# Band gap, effective hole mass and mean nearest-neighbour distance of crystals that contain tantalum

Listed here are 10 crystals that contain tantalum with their band gap, effective hole mass and mean nearest-neighbour distance, as calculated with PBEsol in SIESTA.

| crystal | structure | band gap (eV) | hole mass (mₑ) | mean nearest-neighbour distance (Å) |
|---|---|---|---|---|
| Li3TaNb2O9 | Cm | 2.53 | 1.55 | 1.9198 |
| Ca2TaBiO6 | Pmm2 | 1.55 | 1.15 | 2.0503 |
| Li3TaTe2Se2 | Cmm2 | 1.95 | 1.07 | 2.5270 |
| LiTaO2 | P6_3/mmc | 1.90 | 0.64 | 2.1130 |
| Ca2TaAlO6 | P4/mmm | 1.61 | 1.17 | 2.0387 |
| TaAlSn2O6 | P4/mmm | 1.03 | 0.35 | 2.0694 |
| K2TaAgS4 | Fddd | 2.44 | 1.28 | 2.5717 |
| YTaNbAlO8 | P2 | 3.40 | 2.13 | 1.9329 |
| TaPb2BiO6 | I4/m | 1.41 | 0.47 | 2.1502 |
| Ta3N5 | Imm2 | 1.32 | 0.49 | 2.0158 |

A larger effective hole mass mostly goes with a larger band gap in this table. The band gap of Ca2TaBiO6 is smaller than that of LiTaO2 (1.55 eV against 1.90 eV), even though Ca2TaBiO6 has the larger effective hole mass (1.15 mₑ against 0.64 mₑ). The largest effective hole mass in the table belongs to YTaNbAlO8 (2.13 mₑ), the smallest to TaAlSn2O6 (0.35 mₑ).